We calculated the mean nearest-neighbour distance, bulk modulus, density and shear modulus of 13 crystals that contain iron with PET-OMat-S. The runs were done in UPET. The table shows the results.

| crystal | structure | mean nearest-neighbour distance (Å) | bulk modulus (GPa) | density (g/cm³) | shear modulus (GPa) |
|---|---|---|---|---|---|
| FeCo3B2 | Fmm2 | 2.1248 | 251 | 8.04 | 118.85 |
| FeCo6Pt7 | C2/m | 2.6593 | 137 | 15.54 | 97.33 |
| Mn4FeCo3 | P4/mmm | 2.4518 | 169 | 8.23 | 96.11 |
| MnFe2Co | P4mm | 2.4509 | 132 | 8.23 | 90.31 |
| FeCo4 | Immm | 2.4771 | 175 | 8.77 | 76.41 |
| Fe5Ni | C2/m | 2.4609 | 152 | 8.08 | 66.14 |
| MnFe2Co | Pmmm | 2.4921 | 82 | 8.37 | 63.88 |
| LuFePt | Imma | 2.6926 | 118 | 14.06 | 62.58 |
| Fe3CoPt3 | Cm | 2.5994 | 152 | 14.20 | 60.79 |
| Mn4Fe3Pd3Pt2 | P2/m | 2.6682 | 108 | 10.80 | 59.66 |
| FeCoSb4 | Fdd2 | 2.5606 | 93 | 8.15 | 59.45 |
| Ti6FeTeS | P-6 | 2.5079 | 128 | 5.81 | 54.02 |
| AlGaFeF9 | P3m1 | 1.8634 | 108 | 3.29 | 53.34 |

The largest value of the density is 15.54 g/cm³, for FeCo6Pt7. The smallest is 3.29 g/cm³, for AlGaFeF9. The density and the mean nearest-neighbour distance tend to rise together. A higher density mostly goes with a larger mean nearest-neighbour distance. One exception is MnFe2Co (P4mm). It has a higher density than Ti6FeTeS (8.23 g/cm³ against 5.81 g/cm³), but a smaller mean nearest-neighbour distance (2.4509 Å against 2.5079 Å). The mean density is 13.65 g/cm³ for the crystals that contain platinum. There are 4 of them. The mean for all other crystals is 7.44 g/cm³.